For 12 point defects in crystals that contain oxygen, the table gives the outward shift of the neighbours, defect formation energy and maximum shift of a host atom as calculated with SevenNet-l3i5 using SevenNet.

```
crystal     crystal structure                                             defect  mean outward shift of neighbours (Å)  defect formation energy (eV)  max. shift of a host atom (Å)
Si3GeO8                  C2/m  Ge-on-Si antisite (site 2 of 2), cell of 36 atoms                                 0.071                         3.147                          0.086
GeSnO4                   Cmmm                Sn-on-Ge antisite, cell of 24 atoms                                 0.108                        -0.069                          0.129
ScAl2GaO6                  R3         Al vacancy (site 1 of 2), cell of 39 atoms                                 0.168                        10.983                          0.192
AlInO3                    R3m                Al-on-In antisite, cell of 35 atoms                                -0.192                        -3.075                          0.215
Sc2O3                    C2/m         Sc vacancy (site 3 of 3), cell of 44 atoms                                 0.182                        11.629                          0.227
La3Al2GaO9              P-3m1         La vacancy (site 1 of 2), cell of 44 atoms                                 0.137                        10.931                          0.247
TaNbO5                     Pm         O vacancy (next to 2 Nb), cell of 27 atoms                                 0.080                         4.182                          0.260
TiO2                 I4_1/amd                        O vacancy, cell of 29 atoms                                 0.231                         4.532                          0.311
NaGdO2               I4_1/amd                       Gd vacancy, cell of 31 atoms                                 0.233                        11.773                          0.371
CeO2                 I4_1/amd                       Ce vacancy, cell of 29 atoms                                 0.324                        16.324                          0.437
Zn5CdO6                    R3         Zn vacancy (site 1 of 3), cell of 23 atoms                                 0.293                         5.183                          0.531
MgZnO2                     Cm         Mg vacancy (site 3 of 4), cell of 31 atoms                                 0.298                         7.849                          0.537
```

The Ce vacancy in CeO2 has the largest outward shift of the neighbours in the table (0.324 Å). The smallest belongs to the Al-on-In antisite in AlInO3 (-0.192 Å). Crystals with a larger maximum shift of a host atom tend to have a larger outward shift of the neighbours, though not in every case. One exception is the O vacancy in TaNbO5. It has a larger maximum shift of a host atom than the Al vacancy in ScAl2GaO6, 0.260 Å against 0.192 Å, but a smaller outward shift of the neighbours, 0.080 Å against 0.168 Å. The tendency also fails for the Al-on-In antisite in AlInO3 compared with the Sn-on-Ge antisite in GeSnO4. Although the Al-on-In antisite in AlInO3 has a larger maximum shift of a host atom, 0.215 Å against 0.129 Å, its outward shift of the neighbours is smaller: -0.192 Å against 0.108 Å. Crystals that contain aluminium, 3 in number, average 0.038 Å in outward shift of the neighbours. The remaining ones average 0.202 Å. Each defect is neutral, and its energy is for atoms exchanged with the pure elements.